The table lists formation energy and volume per atom for 8 crystals of space group Pnnm, calculated with PET-MAD-S 1.6 in UPET.

| crystal | formation energy (eV/atom) | volume per atom (Å³) |
|---|---|---|
| CaCl2 | −2.744 | 28.15 |
| OsSb2 | −0.049 | 21.83 |
| OsP2 | −0.620 | 14.71 |
| In2B | 0.546 | 19.38 |
| SnC | 0.817 | 16.09 |
| OsAs2 | −0.287 | 17.23 |
| InSe | −0.645 | 27.56 |
| CdCl2 | −1.353 | 24.94 |

Of all entries, CaCl2 reaches the largest volume per atom, 28.15 Å³, while OsP2 has the smallest volume per atom, 14.71 Å³. On the whole, the formation energy is lower for crystals whose volume per atom is larger.

The tendency fails for In2B compared with OsP2. Its volume per atom is larger (19.38 Å³ against 14.71 Å³), but its formation energy is higher (0.546 eV/atom against −0.620 eV/atom). The volume per atom increases at each step down the group: OsP2 14.71 Å³, OsAs2 17.23 Å³, OsSb2 21.83 Å³. If the table is split, the 3 crystals that contain osmium come to a mean volume per atom of 17.92 Å³, the rest to 23.22 Å³.